# Films with (11-20) faces: surface energy and mean nearest-neighbour distance

The surface energy and mean nearest-neighbour distance listed here for 11 films with (11-20) faces are calculated values. We obtained them with SevenNet-l3i5 in SevenNet 0.13.0.

| crystal | crystal structure | film | surface energy (J/m²) | mean nearest-neighbour distance (Å) |
|---|---|---|---|---|
| In2SbAs(11-20) | P3m1 | 4.5 Å | 0.283 | 2.713 |
| PdTeSe(11-20) | P3m1 | 5.9 Å | 0.362 | 2.538 |
| GaIn4As5(11-20) | R3m | 4.2 Å | 0.366 | 2.591 |
| Li2HfF6(11-20) | P-31m | 5.0 Å | 0.469 | 1.942 |
| Al4GaSb3P2(11-20) | R3m | 6.2 Å | 0.529 | 2.506 |
| Li2NbBiO6(11-20) | R-3 | 5.3 Å | 0.727 | 1.966 |
| La2NiSi3(11-20) | P-6m2 | 8.1 Å | 0.932 | 2.565 |
| TiS(11-20) | WC type | 6.5 Å | 1.358 | 2.444 |
| ZrNbC2(11-20) | R-3m | 6.5 Å | 2.627 | 2.155 |
| VN(11-20) | WC type | 6.8 Å | 2.974 | 1.993 |
| Ru(11-20) | hcp | 6.8 Å | 3.293 | 2.656 |

We see no clear connection between the surface energy and the mean nearest-neighbour distance of these crystals. The largest mean nearest-neighbour distance here is that of In2SbAs(11-20), 2.713 Å, and the smallest is that of Li2HfF6(11-20), 1.942 Å.